For 13 crystals of space group Cmm2 that contain selenium, the lattice parameter b and lattice parameter a were calculated with PBE, using VASP, and are collected in the following table.

| crystal | b (Å) | a (Å) |
|---|---|---|
| VCu3Se2S2 | 7.9817 | 7.69 |
| Cu2AuAsSe2S2 | 7.9870 | 7.92 |
| Zn6Cd2Te2SeS5 | 8.1906 | 8.17 |
| Zn2BeCdTe2Se2 | 8.4714 | 8.43 |
| MgCd3Se2S2 | 8.5053 | 8.49 |
| Zn3CdTe2Se2 | 8.6199 | 8.58 |
| Zn2Cd3Hg3Se8 | 8.6373 | 8.64 |
| Zn2CdHgTe2Se2 | 8.7824 | 8.69 |
| Mg2ZnCdTe2Se2 | 8.8446 | 8.79 |
| ZnCd3Te2Se2 | 8.9442 | 8.89 |
| Zn2Hg3Pb3Se8 | 8.9688 | 8.95 |
| CdHg3Te2Se2 | 9.1299 | 9.13 |
| Zn2CdSnTe2Se2 | 9.6013 | 8.53 |

The lattice parameter a ranges from 7.69 Å for VCu3Se2S2 to 9.13 Å for CdHg3Te2Se2. The lattice parameter a and the lattice parameter b broadly rise together: the crystals with a larger lattice parameter a mostly have a larger lattice parameter b.

An exception is seen with Mg2ZnCdTe2Se2 and Zn2CdSnTe2Se2: Mg2ZnCdTe2Se2 has the larger lattice parameter a (8.79 Å against 8.53 Å), yet its lattice parameter b (8.8446 Å) is smaller than that of Zn2CdSnTe2Se2 (9.6013 Å). The 4 crystals that contain sulfur have a mean lattice parameter a of 8.07 Å, and the others one of 8.74 Å.